Point defects in crystals that contain bismuth, calculated distance to the site's neighbours, maximum gap near the Fermi level and change in volume per atom

The table below lists distance to the site's neighbours, maximum gap near the Fermi level and change in volume per atom for 11 point defects in crystals that contain bismuth, calculated with rev-vdW-DF2 in VASP 6.6.1.

```
crystal      crystal structure                      defect  mean distance to neighbours (Å)  max. gap near the Fermi level (eV)  change in volume (%)
BiIO                    P4/nmm  Ge-doped, cell of 24 atoms                             2.01                                0.86                -1.660
Ge2BiAsTe5                P3m1                      20% Br                             3.11                                0.50                 2.484
BiI                       C2/m  Se-doped, cell of 24 atoms                             2.77                                0.37                -2.364
Bi2Te3                    R-3m   I-doped, cell of 35 atoms                             3.28                                0.36                 0.822
GeBi2Sb2Te7               P3m1                    16.7% Zr                             2.95                                0.34                -0.540
GeBi4Te7                 P-3m1                    14.3% As                             3.03                                0.32                -5.444
GeBiSbSe4                  R3m  Pb-doped, cell of 28 atoms                             3.01                                0.32                -0.824
GeBi3SbTe7                P3m1   I-doped, cell of 36 atoms                             3.26                                0.31                 1.042
Bi3SbTe6                   R3m                    16.7% As                             2.88                                0.28                -5.735
BiSb3Se6                   R3m  Mg-doped, cell of 30 atoms                             2.80                                0.24                -1.575
Bi2Sb2Te5Se                 Cm  Br-doped, cell of 30 atoms                             3.13                                0.20                -0.248
```

Values of maximum gap near the Fermi level range from 0.20 eV for Br-doped Bi2Sb2Te5Se to 0.86 eV for Ge-doped BiIO. Across these crystals, distance to the site's neighbours and maximum gap near the Fermi level vary without a clear connection. Ge2BiAsTe5 with 20% Br (distance to the site's neighbours 3.11 Å, maximum gap near the Fermi level 0.50 eV) and Br-doped Bi2Sb2Te5Se (distance to the site's neighbours 3.13 Å, maximum gap near the Fermi level 0.20 eV) match closely in distance to the site's neighbours but not in maximum gap near the Fermi level. Averaged over the 6 crystals that contain antimony, maximum gap near the Fermi level is 0.28 eV. Over the other crystals it is 0.48 eV.